Table of effective electron mass and mean nearest-neighbour distance for crystals that contain boron

Values of effective electron mass and mean nearest-neighbour distance are given for 8 crystals that contain boron. All were calculated with SCAN in GPAW.

| crystal | structure | electron mass (mₑ) | mean nearest-neighbour distance (Å) |
|---|---|---|---|
| InBN2 | P3m1 | 0.2 | 1.699 |
| GaBAsP | Pmm2 | 0.3 | 2.149 |
| BP | wurtzite | 0.3 | 1.955 |
| GaBN2 | P3m1 | 0.3 | 1.655 |
| B2Te5 | I4/m | 0.4 | 2.380 |
| BN | wurtzite | 0.4 | 1.557 |
| CuBSe2 | I-42d | 0.4 | 2.155 |
| AlBN2 | P3m1 | 0.5 | 1.639 |

- Of all entries, B2Te5 has the largest mean nearest-neighbour distance, 2.380 Å, and BN the smallest mean nearest-neighbour distance, 1.557 Å.
- A relation between effective electron mass and mean nearest-neighbour distance cannot be made out from these values.
- In AlBN2 1.639 Å, GaBN2 1.655 Å, InBN2 1.699 Å, only one element changes, and the mean nearest-neighbour distance increases with each step down its group.